This table collects PET-OMat-S+D3(BJ) results for the density and lattice parameter a of 13 crystals of space group P2_1. I performed the calculations with UPET. The mean atomic mass is taken from the formula of each crystal and does not come from the computations.

```
crystal   density (g/cm³)   a (Å)  mean atomic mass (u)
TiGeO4                3.1  5.4525                 30.75
ScAlInN3              4.8  5.8884                 38.13
YAlInN3               5.3  6.0541                 45.45
CrI2                  5.3  3.9045                101.93
AlInBN3               5.4  5.3237                 32.44
AlInAsN3              5.5  5.4548                 43.12
AlGaInN3              5.7  5.6764                 42.26
NiRuSi2               7.6  4.5447                 53.98
HfTiO4                7.6  4.9622                 48.39
YTaO4                 7.8  5.1551                 55.64
HfVO4                 7.8  4.9420                 48.90
ZrHfO4                7.9  5.1338                 55.62
CoIrSi2              10.7  4.5525                 76.83
```

Across the table, the lattice parameter a and the mean atomic mass broadly move in opposite directions. An exception: YAlInN3 has a larger lattice parameter a than TiGeO4 (6.0541 Å against 5.4525 Å), yet its mean atomic mass of 45.45 u is higher than the 30.75 u of TiGeO4.